**Calculated distance to the site's neighbours, maximum gap near the Fermi level and change in volume per atom of point defects in crystals that contain aluminium**

We begin with a table of 10 point defects in crystals that contain aluminium, giving the distance to the site's neighbours, maximum gap near the Fermi level and change in volume per atom of each as calculated with r2SCAN in the program VASP.

```
crystal     crystal structure                      defect  mean distance to neighbours (Å)  max. gap near the Fermi level (eV)  change in volume (%)
AlP                  wurtzite  Pb-doped, cell of 36 atoms                            2.660                               0.998                  2.23
AlGa5N6                  P31m                     16.7% C                            1.964                               2.620                  2.22
InAlSb2                 P-4m2  Te-doped, cell of 32 atoms                            2.864                               0.783                  1.21
Al4SbAs3                P-43m  Sn-doped, cell of 32 atoms                            2.593                               0.803                  0.21
YAlO3                     R32  Zr-doped, cell of 40 atoms                            2.178                               3.613                 -0.78
Al2SbP                    R3m  Ge-doped, cell of 28 atoms                            2.434                               0.620                 -1.95
Al4GaInAs6               C222   S-doped, cell of 24 atoms                            2.465                               1.373                 -0.60
GaAlN2                     Cm                    12.5% Si                            1.783                               3.404                 -0.16
AlN                  wurtzite                     4.17% C                            1.961                               3.556                  0.74
AlSb              zinc blende  Ge-doped, cell of 32 atoms                            2.479                               1.403                 -1.39
```

The maximum gap near the Fermi level is largest for Zr-doped YAlO3 (3.613 eV) and smallest for Ge-doped Al2SbP (0.620 eV). The distance to the site's neighbours and the maximum gap near the Fermi level broadly move in opposite directions: the crystals with a larger distance to the site's neighbours are, for the most part, those with a smaller maximum gap near the Fermi level. Compare Pb-doped AlP with Ge-doped Al2SbP. The distance to the site's neighbours of Pb-doped AlP is larger (2.660 Å against 2.434 Å), while its maximum gap near the Fermi level is larger (0.998 eV against 0.620 eV). A further case runs against the trend. For Zr-doped YAlO3 the distance to the site's neighbours is 2.178 Å and for GaAlN2 with 12.5% Si it is 1.783 Å, so Zr-doped YAlO3 has the larger distance to the site's neighbours. Even so, the maximum gap near the Fermi level of Zr-doped YAlO3, 3.613 eV, is larger than the 3.404 eV of GaAlN2 with 12.5% Si. Averaged over the 3 crystals that contain nitrogen, the maximum gap near the Fermi level comes to 3.193 eV, compared with 1.370 eV for the rest.